Calculated density of states near the Fermi level and mean nearest-neighbour distance for a set of films that contain cadmium

For 15 films that contain cadmium, the density of states near the Fermi level and mean nearest-neighbour distance were computed with PBEsol in VASP. The table shows them.

```
crystal            crystal structure                     film  DOS within 0.2 eV of the Fermi level (states/eV per atom)  mean nearest-neighbour distance (Å)
CdAu(11-20)                     R-3m                    6.0 Å                                                      0.378                               2.7363
ZrCd2(110)                    I4/mmm                   11.0 Å                                                      0.790                               3.0010
LiCdO2(11-20)                   R-3m                    8.0 Å                                                      0.892                               2.0322
CdCu2O3(001)                       –   7 Å, Cu at the surface                                                      0.828                               2.1285
Hf4CdPt(100)                    C2/m                   11.3 Å                                                      1.261                               2.7972
MgCdPtSi(10-10)                    –   7 Å, Cd at the surface                                                      0.427                               2.5628
La2CdPd4Pb(10-10)              P-3m1                    8.1 Å                                                      0.670                               2.7643
YCdPt(110)                      I4mm                    7.8 Å                                                      0.642                               2.8484
CaLaCd2(110)                       –  11 Å, Ca at the surface                                                      0.783                               3.2163
CdO(001)                   rock salt                   21.2 Å                                                      0.235                               2.3501
Cd2Hg3(101)                        –  12 Å, Cd at the surface                                                      0.297                               3.0752
Ba4Mg7Cd(10-10)                    –  11 Å, Cd at the surface                                                      0.932                               3.2586
CdAg3(100)                      Pnnm                    5.0 Å                                                      0.385                               2.8377
Cd2SeS(11-20)                   R-3m                    5.9 Å                                                      0.383                               2.6898
TiCd(100)                     P4/nmm                    8.6 Å                                                      1.050                               2.7616
```

The density of states near the Fermi level does not follow the mean nearest-neighbour distance in any clear way in this set. Hf4CdPt(100) has the highest density of states near the Fermi level in the table (1.261 states/eV per atom). The lowest density of states near the Fermi level belongs to CdO(001) (0.235 states/eV per atom). For Hf4CdPt(100) and La2CdPd4Pb(10-10), the mean nearest-neighbour distance hardly differs (2.7972 Å, 2.7643 Å), while the density of states near the Fermi level does (1.261 states/eV per atom, 0.670 states/eV per atom).